Point defects in crystals that contain fluorine and their calculated maximum atomic spin moment and maximum gap near the Fermi level

The table below lists the maximum atomic spin moment and maximum gap near the Fermi level of 6 point defects in crystals that contain fluorine, as calculated with PBE+D3(BJ) in CP2K. The structures used here were relaxed beforehand with PBEsol, a separate method from the one used for the properties.

| crystal | crystal structure | defect | max. spin moment of an atom (μB) | max. gap near the Fermi level (eV) |
|---|---|---|---|---|
| MgF2 | rutile | S-doped, cell of 24 atoms | 1.0 | 3.36 |
| BaBrF | P4/nmm | 12.5% Te | 0.8 | 3.88 |
| Mg3NF3 | Pm-3m | N interstitial, cell of 29 atoms | 0.5 | 2.08 |
| K2AlF5 | P4/mmm | Hg-doped, cell of 32 atoms | 0.3 | 3.64 |
| BaSr3F8 | R-3m | Na-doped, cell of 36 atoms | 0.1 | 6.83 |
| KMgF3 | cubic perovskite | K vacancy, cell of 34 atoms | 0.1 | 7.37 |

In general, a larger maximum atomic spin moment goes along with a smaller maximum gap near the Fermi level in these crystals, with some exceptions. The comparison between S-doped MgF2 and the N interstitial in Mg3NF3 departs from this pattern, since S-doped MgF2 has the larger maximum atomic spin moment, 1.0 μB against 0.5 μB, while its maximum gap near the Fermi level is larger, 3.36 eV against 2.08 eV.